# Calculated formation energy, density and mean nearest-neighbour distance for crystals that contain cadmium

We calculate the formation energy, density and mean nearest-neighbour distance of 13 crystals that contain cadmium with MACE-MPA-0, running MACE, and collect the results in this table. We derive the mean atomic mass from the chemical formula, not from the calculations. These results describe crystals that may or may not be made in practice, and some of them exist only on paper.

```
crystal               formation energy (eV/atom)  mean atomic mass (u)  density (g/cm³)  mean nearest-neighbour distance (Å)
MgCdGe2As4 (P222_1)                      -0.1835                    73            4.648                               2.5225
Zn6Cd6Te2SeS9 (P31m)                     -0.6466                    70            4.663                               2.4477
Mg2Cd3HgTe6 (Cm)                         -0.5719                   113            5.168                               2.8477
CdTe4S (Pmn2_1)                          -0.0210                   109            5.519                               2.7010
CaCd5O6 (P-62m)                          -1.4684                    58            5.974                               2.2735
In2Cd3SiO8 (Cm)                          -1.6717                    52            6.306                               2.0175
Cd2Pb2Te2SeS (Pm)                        -0.4108                   126            6.345                               2.7608
YCd4SbO4 (P4/mmm)                        -1.3252                    72            6.428                               2.3720
CdSiO3 (R-3c)                            -1.9833                    38            6.580                               1.9213
ZnCdGeO4 (Pmc2_1)                        -1.5072                    45            6.685                               2.0015
AlCdCoRu (P4mm)                          -0.0807                    75            8.539                               2.5792
CdRh2Pb3 (Fmm2)                          -0.0860                   157           11.817                               2.8765
CdNi2Au2Ge (P-6m2)                        0.0302                   116           12.277                               2.6250
```

Crystals with a higher mean atomic mass mostly have a larger mean nearest-neighbour distance as well. The tendency does not hold for Cd2Pb2Te2SeS and Mg2Cd3HgTe6. Although Cd2Pb2Te2SeS has a higher mean atomic mass (126 u, against 113 u for Mg2Cd3HgTe6), its mean nearest-neighbour distance of 2.7608 Å is smaller than the 2.8477 Å of Mg2Cd3HgTe6. The table's largest mean nearest-neighbour distance belongs to CdRh2Pb3 (2.8765 Å), its smallest to CdSiO3 (1.9213 Å).